Below are 6 crystals of space group R-3m with their volume per atom, Debye temperature and Grüneisen parameter, all computed at the PBEsol level using Quantum ESPRESSO.

```
crystal  volume per atom (Å³)  elastic Debye temperature (K)  Grüneisen parameter at 300 K
Sc2ZrB6                   9.9                           1055                         1.256
Ti2TaB6                   8.6                            953                         1.382
Ta2VB6                    8.7                            750                         1.800
NaTaN2                   11.8                            511                         2.256
Al2AsP                   17.0                            458                         1.793
CsLaS2                   31.5                            233                         1.323
```

Of all entries, CsLaS2 has the largest volume per atom, at 31.5 Å³, and Ti2TaB6 the smallest, at 8.6 Å³. Crystals with a higher Debye temperature tend to have a smaller volume per atom. Compare Sc2ZrB6 and Ti2TaB6: Sc2ZrB6 has the higher Debye temperature, 1055 K against 953 K, yet its volume per atom of 9.9 Å³ is larger than the 8.6 Å³ found for Ti2TaB6. Averaged over the 3 entries that contain boron, the volume per atom is 9.1 Å³. For the rest it is 20.1 Å³.